## Computed density and mean nearest-neighbour distance in a set of crystals that contain zinc

The table below lists density and mean nearest-neighbour distance for 12 crystals that contain zinc, calculated with MACE-MPA-0 in MACE 0.3.16. The column for mean atomic mass is obtained from the formula of each crystal and not from the calculations.

| crystal | density (g/cm³) | mean nearest-neighbour distance (Å) | mean atomic mass (u) |
|---|---|---|---|
| Zn13Fe (C2/m) | 7.4 | 2.582 | 64.7 |
| ZnAl2 (Immm) | 4.1 | 2.829 | 39.8 |
| MgZn2O3 (R3) | 4.6 | 1.994 | 33.8 |
| Zn4TeS3 (P-43m) | 4.5 | 2.426 | 60.7 |
| ZnSiN2 (Pna2_1) | 4.7 | 1.833 | 30.4 |
| ZrZn (CsCl type) | 7.0 | 2.888 | 78.3 |
| ZnAg2SnS4 (Ama2) | 4.6 | 2.420 | 66.0 |
| Mg2Zn2Te3Se (Pmm2) | 4.4 | 2.641 | 80.1 |
| ZnBi (Pbca) | 8.2 | 2.729 | 137.2 |
| Zn3Cd2O5 (Imm2) | 5.9 | 2.046 | 50.1 |
| ZnAu4 (R-3m) | 16.2 | 2.804 | 170.7 |
| ZnCd4Se2S3 (R3m) | 4.8 | 2.560 | 76.9 |

Among these crystals the mean nearest-neighbour distance is largest for ZrZn (2.888 Å) and smallest for ZnSiN2 (1.833 Å). The data show that a higher mean atomic mass is usually found alongside a larger mean nearest-neighbour distance. One departure from this concerns ZnAl2 and ZnCd4Se2S3. Although the mean nearest-neighbour distance of ZnAl2 is larger, at 2.829 Å against 2.560 Å, its mean atomic mass is lower, at 39.8 u against 76.9 u. Although ZnAl2 and ZnAu4 are close in mean nearest-neighbour distance, at 2.829 Å and 2.804 Å, their mean atomic mass is 39.8 u and 170.7 u respectively.